## Calculated Young's modulus, Poisson's ratio, Debye temperature and longitudinal speed of sound across crystals of space group Imm2

The table lists the Young's modulus, Poisson's ratio, Debye temperature and longitudinal speed of sound of 15 crystals of space group Imm2, which we calculate with MACE-MPA-0 in MACE.

| crystal | Young's modulus (GPa) | Poisson's ratio | elastic Debye temperature (K) | longitudinal speed of sound (km/s) |
|---|---|---|---|---|
| ZnCd4Te5 | 35.22 | 0.33 | 159 | 3.1 |
| Zn2Hg3Te5 | 41.98 | 0.31 | 159 | 3.0 |
| Zn2CdTeS2 | 48.84 | 0.34 | 222 | 4.0 |
| Mg2GeH2O5 | 57.58 | 0.34 | 408 | 5.8 |
| AlGa3InSb5 | 61.20 | 0.29 | 227 | 3.9 |
| Ga3In2As5 | 65.89 | 0.30 | 248 | 4.2 |
| Si4Ge4PbC | 72.50 | 0.33 | 285 | 4.7 |
| CoNiRuSi6 | 88.80 | 0.41 | 347 | 6.4 |
| AlGa4As4P | 95.11 | 0.28 | 332 | 5.2 |
| AlGaInP3 | 102.61 | 0.29 | 383 | 6.0 |
| Hf2AlC | 179.94 | 0.27 | 344 | 4.6 |
| HfVP2 | 224.98 | 0.25 | 450 | 5.9 |
| Co3NiRh | 269.69 | 0.28 | 484 | 6.0 |
| Ti3Al3CoIr2Ru3 | 298.76 | 0.29 | 478 | 6.4 |
| Si2GeSnO8 | 324.55 | 0.26 | 758 | 8.6 |

The Young's modulus ranges from 35.22 GPa for ZnCd4Te5 to 324.55 GPa for Si2GeSnO8. A higher Debye temperature tends to go with a higher Young's modulus in this set. Mg2GeH2O5 and AlGa4As4P run against this tendency: Mg2GeH2O5 has the higher Debye temperature of the two (408 K against 332 K), yet its Young's modulus, 57.58 GPa, is lower than that of AlGa4As4P, 95.11 GPa. Splitting the table, we find a mean Young's modulus of 42.01 GPa for the 3 crystals that contain tellurium and of 153.47 GPa for all others.